For 7 crystals that contain aluminium, we calculated band gaps with HSE06+D3(BJ) as implemented in VASP, and the results are collected below. The structures used here had already been relaxed with PBE. The mean atomic mass in the table is not a calculated result: it follows directly from the chemical formula.

| crystal | structure | band gap (eV) | mean atomic mass (u) |
|---|---|---|---|
| AlIn3As4 | Pmm2 | 0.7 | 83.89 |
| AlSb2As3 | P3m1 | 0.2 | 82.54 |
| AlIn5As4P2 | Cm | 0.8 | 80.23 |
| AlInAs2 | P-4m2 | 1.3 | 72.91 |
| AlInS3 | R3c | 2.4 | 47.60 |
| Al6As3P2N | P31m | 1.5 | 38.55 |
| Al2InN3 | Cmc2_1 | 3.4 | 35.13 |

On the whole, a crystal with a larger band gap usually has a lower mean atomic mass. The tendency does not hold for AlIn3As4 and AlSb2As3. The band gap is 0.7 eV for AlIn3As4 and 0.2 eV for AlSb2As3, while the mean atomic mass is 83.89 u and 82.54 u respectively, so the mean atomic mass of AlIn3As4 is higher. Of all entries, Al2InN3 has the largest band gap, at 3.4 eV, and AlSb2As3 the smallest, at 0.2 eV.